Computed density of states near the Fermi level and maximum atomic spin moment of crystals of space group Pmmm that contain platinum

The table below lists the density of states near the Fermi level and maximum atomic spin moment of 9 crystals of space group Pmmm that contain platinum, calculated with PBE in GPAW 26.7.0. Before these calculations, the structures had been relaxed with another method, PBEsol. Unlike the other columns, the mean atomic mass comes straight from the formula and not from the calculations.

```
crystal     mean atomic mass (u)  DOS within 0.2 eV of the Fermi level (states/eV per atom)  max. spin moment of an atom (μB)
MnFePdPt                   103.1                                                      1.086                             3.349
MnCoPdPt                   103.8                                                      1.135                             3.264
Mn2Zn4FePt                  77.8                                                      0.618                             3.087
FePd2Pt                    115.9                                                      0.924                             3.079
Fe2Ni4PdPt                  81.0                                                      0.767                             2.954
FeCoNiPt                    92.1                                                      0.673                             2.842
Co2PdPt                    104.8                                                      1.115                             1.864
Co2Ni4PdPt                  81.8                                                      1.412                             1.799
Co2NiPt                     92.9                                                      1.067                             1.767
```

The maximum atomic spin moment ranges from 1.767 μB for Co2NiPt to 3.349 μB for MnFePdPt. The density of states near the Fermi level and the maximum atomic spin moment vary here without any evident relation to each other.